### Table of density of states near the Fermi level and net spin moment per atom for crystals that contain oxygen

This table holds calculated density of states near the Fermi level and net spin moment per atom for 9 crystals that contain oxygen. I ran the calculations in VASP at the LAK level. All calculations start from structures that I relaxed earlier with PBE.

```
crystal    structure  DOS within 0.2 eV of the Fermi level (states/eV per atom)  net moment per atom (μB)
Ba2TiTaO6     P4/mmm                                                      0.220                       0.1
LaTiTeO2      P4/mmm                                                      0.352                       0.1
Sr2HfRuO6       C2/m                                                      0.282                       0.2
Sr2VSbO6      P4/mmm                                                      0.111                       0.2
SrFeCO2       P4/mmm                                                      0.177                       0.4
TaCrS2O2        Cmmm                                                      0.204                       0.5
AlFeBi2O6     P4/mmm                                                      0.078                       0.5
Ba2TaFeO6     P4/mmm                                                      0.091                       0.5
BaCaFe2O6     P4/mmm                                                      0.109                       0.8
```

No crystal here has a density of states near the Fermi level above that of LaTiTeO2 (0.352 states/eV per atom) or below that of AlFeBi2O6 (0.078 states/eV per atom). Where the net spin moment per atom is larger, the density of states near the Fermi level tends to be lower. The tendency does not hold for TaCrS2O2 and Sr2VSbO6. The net spin moment per atom of TaCrS2O2 is larger (0.5 μB against 0.2 μB), but its density of states near the Fermi level (0.204 states/eV per atom) is higher than that of Sr2VSbO6 (0.111 states/eV per atom). I split the table into the 4 crystals that contain iron and the others. The mean density of states near the Fermi level is 0.114 states/eV per atom for the first group and 0.234 states/eV per atom for the second.